## Lattice parameter a and lattice parameter b across crystals of space group Cmm2 that contain sulfur

The table lists lattice parameter a and lattice parameter b for 9 crystals of space group Cmm2 that contain sulfur. We compute every value with PBEsol, running GPAW.

| crystal | a (Å) | b (Å) |
|---|---|---|
| TaCu3Se2S2 | 7.6883 | 7.951 |
| Ba2TeS5 | 9.9052 | 10.038 |
| YScAg2S4 | 8.8847 | 8.933 |
| TiNbV2S8 | 8.1781 | 8.220 |
| NbAg3Te2S2 | 8.2856 | 8.526 |
| Mg3ZnSe2S2 | 8.0681 | 8.114 |
| Ti2VWS8 | 8.1640 | 8.235 |
| SiGeSn2S8 | 8.2881 | 8.326 |
| NbCu3Te2S2 | 7.8343 | 7.995 |

Of all these crystals, TaCu3Se2S2 shows the smallest lattice parameter b at 7.951 Å, while Ba2TeS5 reaches 10.038 Å, the largest lattice parameter b here. The table shows a clear tendency. Crystals whose lattice parameter a is larger mostly have a lattice parameter b that is larger too. Not every pair follows it. TiNbV2S8 has a lattice parameter a of 8.1781 Å and Ti2VWS8 one of 8.1640 Å, but the lattice parameter b of TiNbV2S8 is 8.220 Å, which is smaller than the 8.235 Å of Ti2VWS8. Among these crystals, 3 contain tellurium. Their lattice parameter b averages 8.853 Å, compared with 8.296 Å for the others.